For 11 crystals of space group P6/mmm we compute the density and volume per atom with PBE in VASP. The table gives the values. We compute the mean atomic mass from the formula rather than from the simulations.

```
crystal  mean atomic mass (u)  density (g/cm³)  volume per atom (Å³)
RbMg                     54.9             1.32                  69.1
NaSr2                    66.1             2.13                  51.6
Nd2Y2Cl                 100.3             3.40                  49.1
MgTl4                   168.4             6.97                  40.1
In3Se                   105.9             4.40                  40.0
Lu2Sc3N                  83.1             5.20                  26.6
LiSb2                    83.5             5.32                  26.0
Li2Sc                    19.6             1.69                  19.3
AgRh2                   104.6            11.20                  15.5
Li3ZrN2                  23.3             4.08                   9.5
B3C                      11.1             2.51                   7.4
```

The mean atomic mass and the density tend to move together: where the mean atomic mass is higher, the density is usually higher too. A comparison of RbMg and B3C runs against this tendency. RbMg has the higher mean atomic mass of the two (54.9 u against 11.1 u), while its density (1.32 g/cm³) is lower than that of B3C (2.51 g/cm³). The lower density of RbMg compared with B3C comes from the room its atoms take up. Its volume per atom is 69.1 Å³, that of B3C is 7.4 Å³, and this difference more than offsets the heavier atoms of RbMg. NaSr2 and Li3ZrN2 contradict the tendency too. The mean atomic mass is 66.1 u for NaSr2 and 23.3 u for Li3ZrN2, so NaSr2 has the higher mean atomic mass, yet the density of NaSr2, at 2.13 g/cm³, is lower than the value of 4.08 g/cm³ for Li3ZrN2. Although NaSr2 has the heavier atoms, its density is lower than that of Li3ZrN2. Each atom in NaSr2 occupies 51.6 Å³, compared with 9.5 Å³ in Li3ZrN2, and this larger volume outweighs the extra mass. In3Se and AgRh2 have nearly the same mean atomic mass (105.9 u and 104.6 u), but clearly different values of the density (4.40 g/cm³ and 11.20 g/cm³).